# How crystals of space group P-3 compare: lattice parameter c, band gap and mean nearest-neighbour distance

GPAW 26.7.0 was used to compute the lattice parameter c, band gap and mean nearest-neighbour distance of 8 crystals of space group P-3 with PBEsol. The table collects the results.

| crystal | c (Å) | band gap (eV) | mean nearest-neighbour distance (Å) |
|---|---|---|---|
| K2SnAs2S6 | 7.22 | 1.223 | 2.466 |
| K2SnF6 | 4.63 | 5.418 | 2.151 |
| KNa3Te2O6 | 6.36 | 3.531 | 2.090 |
| K3NaSe2O6 | 6.65 | 4.294 | 2.032 |
| K3NaW2O6 | 7.16 | 1.986 | 2.082 |
| K3NaTe2O6 | 6.72 | 3.519 | 2.138 |
| K2TeO3 | 6.97 | 3.505 | 2.155 |
| Na2TeO3 | 6.26 | 3.272 | 2.059 |

The lattice parameter c ranges from 4.63 Å for K2SnF6 up to 7.22 Å for K2SnAs2S6. Sort the crystals by lattice parameter c, and the band gap mostly falls as you go. Not every crystal fits. K3NaSe2O6 has a larger lattice parameter c than Na2TeO3, 6.65 Å against 6.26 Å. Yet its band gap is larger, 4.294 eV against 3.272 eV.